## Calculated band gap, formation energy and mean nearest-neighbour distance for crystals that contain chlorine

The table lists 16 crystals that contain chlorine together with their band gap, formation energy and mean nearest-neighbour distance, as calculated with PBE in VASP. Band gaps calculated with PBE are usually smaller than measured ones. These calculations don't settle whether each crystal can be made. A few of them exist only on paper so far.

| crystal | structure | band gap (eV) | formation energy (eV/atom) | mean nearest-neighbour distance (Å) |
|---|---|---|---|---|
| ZrBrCl | P4/nmm | 0.0 | -0.85 | 2.80 |
| Li3AuCl4 | I4/mmm | 0.0 | -1.32 | 2.58 |
| K2WCl2F4 | P4/mmm | 0.0 | -1.76 | 2.45 |
| Ag2Cl3 | R-3c | 0.0 | -0.41 | 2.65 |
| Ag2Hg3BrCl4 | R3m | 0.0 | -0.31 | 2.69 |
| Ag6BrClO2 | P4/mmm | 0.0 | -0.13 | 2.45 |
| YAg2AuCl6 | Fm-3m | 0.0 | -0.77 | 2.84 |
| Tl2GeI3Cl3 | R3m | 0.2 | -0.70 | 2.71 |
| Mg8As4BrCl3 | R-3m | 0.7 | -0.93 | 2.73 |
| Ag2BrCl | P4/nmm | 0.7 | -0.41 | 2.76 |
| Ag10P2S8I3Cl | Cm | 1.2 | -0.23 | 2.39 |
| Li6NiCl8 | Fm-3m | 1.3 | -1.60 | 2.50 |
| Na2MnCl4 | Pbam | 2.1 | -1.52 | 2.62 |
| PClF4 | P4/nmm | 2.4 | -1.92 | 1.78 |
| CsPbICl2 | Pmmm | 2.7 | -1.38 | 3.16 |
| Li12IBr2Cl9 | C2/m | 4.5 | -1.74 | 2.58 |

Put side by side, the mean nearest-neighbour distance and formation energy values show no clear pattern. None of the other crystals reaches the mean nearest-neighbour distance of CsPbICl2, which is 3.16 Å, and none goes below that of PClF4, which is 1.78 Å. The mean nearest-neighbour distance barely separates Ag2Cl3 from Na2MnCl4, at 2.65 Å and 2.62 Å, while the formation energy does, at -0.41 eV/atom and -1.52 eV/atom.